**Point defects in crystals that contain nitrogen: maximum gap near the Fermi level, distance to the site's neighbours and change in volume per atom**

For 8 point defects in crystals that contain nitrogen we ran r2SCAN calculations in VASP. The table shows the resulting maximum gap near the Fermi level, distance to the site's neighbours and change in volume per atom.

| crystal | crystal structure | defect | max. gap near the Fermi level (eV) | mean distance to neighbours (Å) | change in volume (%) |
|---|---|---|---|---|---|
| LuYN2 | P-3m1 | 5.56% S | 0.4 | 2.6158 | 2.23 |
| Sn3N4 | Fd-3m | Ce-doped, cell of 28 atoms | 0.7 | 2.3197 | 2.52 |
| Si3Ge3N8 | Pm | S-doped, cell of 28 atoms | 2.9 | 2.2182 | 4.85 |
| InAlN2 | Pmn2_1 | 6.25% O | 1.1 | 2.0790 | 0.79 |
| Ga3AlN4 | P-43m | Mg-doped, cell of 32 atoms | 2.7 | 2.0380 | 1.34 |
| CuCSN | R3m | 25% Co | 1.5 | 1.8878 | −1.57 |
| AlIn2N3 | P3m1 | Si-doped, cell of 24 atoms | 0.5 | 1.8483 | 0.02 |
| Al3InB2N6 | P1 | 5.56% O | 2.8 | 1.6488 | 0.57 |

On the whole, a larger distance to the site's neighbours goes with a larger change in volume per atom in this table. Expect some exceptions. Not every pair follows this. For LuYN2 with 5.56% S the distance to the site's neighbours is 2.6158 Å and the change in volume per atom is 2.23 %. For S-doped Si3Ge3N8 they are 2.2182 Å and 4.85 %. So the larger distance to the site's neighbours here comes with the smaller change in volume per atom.